# The elastic constant C11, bulk modulus and Young's modulus of crystals of two elements

Using tblite 0.8.0 at the GFN1-xTB level, the elastic constant C11, bulk modulus and Young's modulus were worked out for 15 crystals of two elements, as the table shows.

| crystal | structure | C11 (GPa) | bulk modulus (GPa) | Young's modulus (GPa) |
|---|---|---|---|---|
| BN | wurtzite | 905.1 | 388.4 | 827 |
| SiC2 | P3m1 | 426.5 | 254.4 | 388 |
| Ir7W | Fm-3m | 373.4 | 221.3 | 321 |
| BN | P-6m2 | 837.4 | 125.2 | 195 |
| RuO2 | rutile | 226.5 | 172.1 | 184 |
| Nb7V | I4/mmm | 187.4 | 122.3 | 112 |
| Ge2C | Fd-3m | 144.8 | 73.6 | 106 |
| SiGe7 | P3m1 | 120.8 | 69.0 | 88 |
| Nb5S4 | I4/m | 95.1 | 63.2 | 81 |
| Ge3Sn | P-6m2 | 97.8 | 65.1 | 69 |
| SiSn | P6_3/mmc | 94.1 | 69.8 | 57 |
| SiSn | P6_3mc | 88.5 | 63.7 | 55 |
| Si3Sn13 | P3m1 | 86.9 | 63.3 | 51 |
| SiSn2 | P3m1 | 88.3 | 60.0 | 50 |
| SiSn4 | R-3m | 69.7 | 58.3 | 20 |

Crystals with a higher bulk modulus mostly had a higher Young's modulus as well. One exception was SiSn (P6_3/mmc) compared with Nb5S4. Its bulk modulus was higher, at 69.8 GPa versus 63.2 GPa, but its Young's modulus, at 57 GPa, was lower than the 81 GPa of Nb5S4. For the 6 crystals that contain tin, the average bulk modulus was 63.4 GPa. The remaining crystals averaged 165.5 GPa. No crystal in the table exceeded the bulk modulus of BN (wurtzite), which came to 388.4 GPa, and none fell below the 58.3 GPa of SiSn4.